Sheets that contain tin: ionisation energy, energy above the bulk and electron affinity

Calculations with rev-vdW-DF2 in Quantum ESPRESSO give the ionisation energy, energy above the bulk and electron affinity of the 9 sheets that contain tin shown in the table.

```json
[
  {"crystal": "Sn3Se2S4", "form": "single layer", "ionisation energy (eV)": 6.4, "energy above the bulk (J/m²)": 0.28, "electron affinity (eV)": 5.46},
  {"crystal": "GeSn2Se6", "form": "2 layers", "ionisation energy (eV)": 6.1, "energy above the bulk (J/m²)": 0.29, "electron affinity (eV)": 5.76},
  {"crystal": "GeSnSe2S2", "form": "2 layers", "ionisation energy (eV)": 6.0, "energy above the bulk (J/m²)": 0.29, "electron affinity (eV)": 5.90},
  {"crystal": "PtSnSe4", "form": "3 layers", "ionisation energy (eV)": 5.6, "energy above the bulk (J/m²)": 0.30, "electron affinity (eV)": 5.19},
  {"crystal": "ZrTi2Sn2Se10", "form": "single layer", "ionisation energy (eV)": 5.7, "energy above the bulk (J/m²)": 0.31, "electron affinity (eV)": 5.58},
  {"crystal": "Sn2SbS2I3", "form": "single layer", "ionisation energy (eV)": 5.7, "energy above the bulk (J/m²)": 0.32, "electron affinity (eV)": 4.52},
  {"crystal": "GeSnS3", "form": "2 layers", "ionisation energy (eV)": 5.7, "energy above the bulk (J/m²)": 0.37, "electron affinity (eV)": 4.27},
  {"crystal": "Sn2PbO3", "form": "2 layers", "ionisation energy (eV)": 4.7, "energy above the bulk (J/m²)": 0.42, "electron affinity (eV)": 3.18},
  {"crystal": "SnS", "form": "2 layers", "ionisation energy (eV)": 4.6, "energy above the bulk (J/m²)": 0.52, "electron affinity (eV)": 3.49}
]
```

The highest energy above the bulk in the table belongs to SnS, with 0.52 J/m². The lowest belongs to Sn3Se2S4, with 0.28 J/m². Crystals with a higher ionisation energy tend to have a lower energy above the bulk. The trend does not hold for every pair. Sn2SbS2I3 has the higher ionisation energy (5.7 eV against 5.6 eV), yet its energy above the bulk is higher than that of PtSnSe4 (0.32 J/m² against 0.30 J/m²).